### A comparison of density and mean nearest-neighbour distance across crystals that contain bismuth

The following table lists 15 crystals that contain bismuth together with their density and mean nearest-neighbour distance, values that were obtained from PET-OMAD-S calculations carried out in UPET. The mean atomic mass requires no calculation, since it is fixed by the chemical formula alone.

| crystal | density (g/cm³) | mean nearest-neighbour distance (Å) | mean atomic mass (u) |
|---|---|---|---|
| Au2Bi (P6_3/mmc) | 15.94 | 2.8897 | 201.0 |
| PdBi (Cmc2_1) | 12.56 | 2.8408 | 157.7 |
| Ag2AuBi2 (Cmce) | 12.29 | 2.8683 | 166.1 |
| NiBi (NiAs type) | 11.78 | 2.6418 | 133.8 |
| TaBiO4 (P-4m2) | 10.40 | 2.1364 | 75.7 |
| TaNb3Bi2P2 (Pmm2) | 10.25 | 2.6385 | 117.4 |
| SrZrPd2Bi2 (R3m) | 9.05 | 2.7741 | 134.9 |
| YBiSeO2 (Cmcm) | 7.76 | 2.4400 | 81.8 |
| BiAsO4 (P-4m2) | 7.68 | 2.0497 | 58.0 |
| GeBi2Te2S2 (Imm2) | 6.65 | 2.6587 | 115.7 |
| KBiO3 (cubic perovskite) | 6.58 | 2.2800 | 59.2 |
| Sr4Bi3 (I-43d) | 6.43 | 3.3663 | 139.6 |
| Na3Bi2 (C2/c) | 5.37 | 3.1790 | 97.4 |
| Al6BiSb5 (P-4m2) | 4.58 | 2.6743 | 81.6 |
| Li7BiO6 (R3) | 4.27 | 1.9286 | 25.3 |

As a rough tendency, rather than a strict rule, the mean atomic mass is higher for those crystals whose mean nearest-neighbour distance is larger. An exception can be seen in Na3Bi2 compared with SrZrPd2Bi2, since Na3Bi2 has a larger mean nearest-neighbour distance (3.1790 Å as opposed to 2.7741 Å) but a lower mean atomic mass (97.4 u as opposed to 134.9 u). The largest mean nearest-neighbour distance in the table is found for Sr4Bi3, namely 3.3663 Å, and the smallest for Li7BiO6, namely 1.9286 Å.